**Outward shift of the neighbours and maximum shift of a host atom of point defects in crystals that contain antimony: calculated values**

Please find below the outward shift of the neighbours and maximum shift of a host atom of 10 point defects in crystals that contain antimony, which I calculated with LDA in VASP.

| crystal | crystal structure | defect | mean outward shift of neighbours (Å) | max. shift of a host atom (Å) |
|---|---|---|---|---|
| Ga2SbAs | P-4m2 | Ga vacancy (next to 4 As), cell of 23 atoms | -0.2 | 0.24 |
| Al5GaSb3P3 | Cm | Al vacancy (site 3 of 5), cell of 23 atoms | -0.3 | 0.53 |
| AlIn5Sb6 | Pm | Sb vacancy (site 3 of 6), cell of 23 atoms | -0.3 | 0.98 |
| Ga6Sb5P | Cm | Sb vacancy (site 3 of 5), cell of 23 atoms | -0.4 | 0.75 |
| Al2SbAs | R3m | Al vacancy (next to 1 As and 3 Sb), +1.5% biaxial strain in the (0001) plane, cell of 51 atoms | -0.4 | 0.44 |
| In2SbP | P-4m2 | P-on-In antisite (next to 4 P), cell of 32 atoms | -0.2 | 0.21 |
| AlInSbN | R3m | N vacancy, cell of 27 atoms | -1.0 | 1.03 |
| BiSbTe2 | P3m1 | Sb-on-Te antisite (site 5 of 6), cell of 36 atoms | -0.1 | 0.09 |
| BiSb3Te6 | – | Te vacancy (site 3 of 6), sheet, cell of 19 atoms | -0.2 | 0.30 |
| GeSb2Te3Se | – | Te vacancy (next to 3 Ge), sheet, cell of 27 atoms | 0.2 | 0.24 |

The outward shift of the neighbours is largest for the Te vacancy in GeSb2Te3Se and smallest for the N vacancy in AlInSbN, at 0.2 Å and -1.0 Å. There is a general tendency for the maximum shift of a host atom to be smaller where the outward shift of the neighbours is larger. For the Sb vacancy in AlIn5Sb6 and the Al vacancy in Al2SbAs the tendency is reversed. The outward shift of the neighbours is -0.3 Å for the Sb vacancy in AlIn5Sb6 and -0.4 Å for the Al vacancy in Al2SbAs, while the maximum shift of a host atom is 0.98 Å and 0.44 Å, so that the maximum shift of a host atom of the Sb vacancy in AlIn5Sb6 is larger despite its larger outward shift of the neighbours. Averaged over the 3 crystals that contain tellurium, the outward shift of the neighbours is 0.0 Å. For the remaining crystals it is -0.4 Å.